# Crystals of space group Ibam: calculated formation energy, volume per atom, lattice parameter c and band gap

Listed below are 7 crystals of space group Ibam together with their formation energy, volume per atom, lattice parameter c and band gap. These values were obtained from calculations with PBE performed in Quantum ESPRESSO.

```json
[
  {"crystal": "Li3FeN2", "formation energy (eV/atom)": -0.40, "volume per atom (Å³)": 8.9, "c (Å)": 4.65, "band gap (eV)": 0.00},
  {"crystal": "LiAg3O2", "formation energy (eV/atom)": -0.58, "volume per atom (Å³)": 14.5, "c (Å)": 5.74, "band gap (eV)": 0.75},
  {"crystal": "Ba2ZnBi2", "formation energy (eV/atom)": -0.76, "volume per atom (Å³)": 38.6, "c (Å)": 7.19, "band gap (eV)": 0.15},
  {"crystal": "Na3LiO2", "formation energy (eV/atom)": -1.12, "volume per atom (Å³)": 15.3, "c (Å)": 5.87, "band gap (eV)": 0.81},
  {"crystal": "ZnSiO3", "formation energy (eV/atom)": -2.23, "volume per atom (Å³)": 14.4, "c (Å)": 5.53, "band gap (eV)": 3.45},
  {"crystal": "Ba2I2O", "formation energy (eV/atom)": -2.28, "volume per atom (Å³)": 37.4, "c (Å)": 6.87, "band gap (eV)": 3.09},
  {"crystal": "MgSiO3", "formation energy (eV/atom)": -2.78, "volume per atom (Å³)": 14.4, "c (Å)": 5.52, "band gap (eV)": 4.37}
]
```

The lattice parameter c ranged from 4.65 Å for Li3FeN2 to 7.19 Å for Ba2ZnBi2. On the whole, the lattice parameter c increased with the volume per atom, so that crystals with a larger volume per atom mostly had a larger lattice parameter c.